**Crystals of space group Pm-3m: mean nearest-neighbour distance and density**

Here you will find calculated values of the mean nearest-neighbour distance and density for 8 crystals of space group Pm-3m. The calculations were done with rev-vdW-DF2 in VASP. The column with the mean atomic mass is derived from the formula of each crystal rather than calculated.

| crystal | mean nearest-neighbour distance (Å) | mean atomic mass (u) | density (g/cm³) |
|---|---|---|---|
| AlCo3C | 2.00 | 43.16 | 7.1 |
| NbV3C4 | 2.12 | 36.72 | 6.4 |
| Ti3VC4 | 2.14 | 30.32 | 5.2 |
| Ta3NbC4 | 2.23 | 85.47 | 12.7 |
| Hf3VC4 | 2.27 | 79.31 | 11.3 |
| Zr3VC4 | 2.29 | 46.58 | 6.4 |
| Sc3InC | 2.45 | 52.34 | 4.7 |
| Sn | 3.07 | 118.71 | 6.8 |

There is a tendency, with some exceptions, for the mean nearest-neighbour distance to be larger in crystals where the mean atomic mass is higher. Not every pair follows the trend. AlCo3C, whose mean atomic mass is higher than that of Ti3VC4 (43.16 u versus 30.32 u), has a mean nearest-neighbour distance of 2.00 Å, which is smaller than the 2.14 Å found for Ti3VC4. The mean nearest-neighbour distance ranges from 2.00 Å for AlCo3C to 3.07 Å for Sn.